### Crystals that contain strontium: calculated elastic constant C44, shear modulus and formation energy

Listed below are 7 crystals that contain strontium, each with its elastic constant C44, shear modulus and formation energy as calculated with PBEsol in GPAW.

| crystal | C44 (GPa) | shear modulus (GPa) | formation energy (eV/atom) |
|---|---|---|---|
| KSr2AsI2 (P-6m2) | 13.7 | 13.35 | -1.471 |
| Sr2SnPbO6 (Fm-3m) | 54.6 | 70.56 | -1.980 |
| SrPdGe3 (I4mm) | 39.0 | 34.25 | -0.612 |
| BaSrHf2O6 (P4/mmm) | 83.4 | 104.18 | -3.389 |
| SrMgS2 (P4/mmm) | 30.4 | 38.78 | -1.669 |
| K5Sr2Bi3 (I4/mmm) | 10.3 | 9.60 | -0.556 |
| SrIn2 (P6/mmm) | 32.2 | 24.30 | -0.453 |

As a rule, the shear modulus tends to be lower where the formation energy is higher. One exception is SrPdGe3: its formation energy is higher than that of KSr2AsI2 (-0.612 eV/atom against -1.471 eV/atom), yet its shear modulus, 34.25 GPa, is higher than that of KSr2AsI2, 13.35 GPa. At the top of the range in formation energy stands SrIn2 with -0.453 eV/atom, while BaSrHf2O6, with -3.389 eV/atom, sits at the bottom.